**Maximum atomic spin moment and maximum gap near the Fermi level of hydrogen interstitials, calculated values**

Below are 9 hydrogen interstitials with their maximum atomic spin moment and maximum gap near the Fermi level. The values were calculated with PBEsol, using VASP 6.6.1.

```
crystal  crystal structure                            defect  max. spin moment of an atom (μB)  max. gap near the Fermi level (eV)
ScF3             ReO3 type  H interstitial, cell of 33 atoms                              0.37                                4.02
SiO2              P4_12_12  H interstitial, cell of 25 atoms                              0.36                                3.37
TaVO5                 Pnma  H interstitial, cell of 29 atoms                              0.36                                1.65
ZrTiO4              I4_1/a  H interstitial, cell of 25 atoms                              0.35                                3.13
K2Na3F5               R-3m  H interstitial, cell of 31 atoms                              0.35                                2.36
BaTiO3                P4mm  H interstitial, cell of 41 atoms                              0.29                                1.43
AlN               wurtzite  H interstitial, cell of 37 atoms                              0.26                                1.67
ZnS               P4_2/mnm  H interstitial, cell of 33 atoms                              0.22                                1.29
ZnSe              wurtzite  H interstitial, cell of 37 atoms                              0.22                                0.47
```

Crystals with a larger maximum gap near the Fermi level mostly have a larger maximum atomic spin moment as well, though not without exceptions. The H interstitial in ZrTiO4 and the H interstitial in TaVO5 go against this. The maximum gap near the Fermi level of the H interstitial in ZrTiO4 is larger (3.13 eV against 1.65 eV), but its maximum atomic spin moment is smaller (0.35 μB against 0.36 μB). With maximum gaps near the Fermi level of 1.65 eV and 1.67 eV, the H interstitial in TaVO5 and the H interstitial in AlN are close in maximum gap near the Fermi level, yet their maximum atomic spin moments of 0.36 μB and 0.26 μB are not. The H interstitial in ScF3 has the largest maximum gap near the Fermi level in the table (4.02 eV). The smallest maximum gap near the Fermi level belongs to the H interstitial in ZnSe (0.47 eV).